The following table contains calculated values: the effective electron mass, formation energy, Young's modulus and band gap of 7 crystals that contain silicon, obtained with PBE+D3(BJ) in the unnamed code.

```
crystal,electron mass (mₑ),formation energy (eV/atom),Young's modulus (GPa),band gap (eV)
SiPbS4 (P-4m2),0.19,-0.275,40,0.540
SiSnS4 (P-4m2),0.24,-0.512,42,1.223
SiSeS (P3m1),0.32,-0.518,76,0.598
SiGeS4 (P-4m2),0.42,-0.550,49,1.384
MgZn2Si3N6 (Cm),0.25,-0.679,231,1.023
Mg2ZnSi3N6 (Cm),0.27,-0.805,222,1.325
Mg2SiSnO6 (R3),0.38,-2.452,240,3.545
```

On the whole, the crystals with the larger band gap are those with the lower formation energy. An exception is SiSnS4. Its band gap of 1.223 eV exceeds the 0.598 eV of SiSeS, but its formation energy, -0.512 eV/atom, is higher than that of SiSeS, -0.518 eV/atom. Mg2SiSnO6 shows the largest band gap in the table (3.545 eV), while the smallest belongs to SiPbS4 (0.540 eV).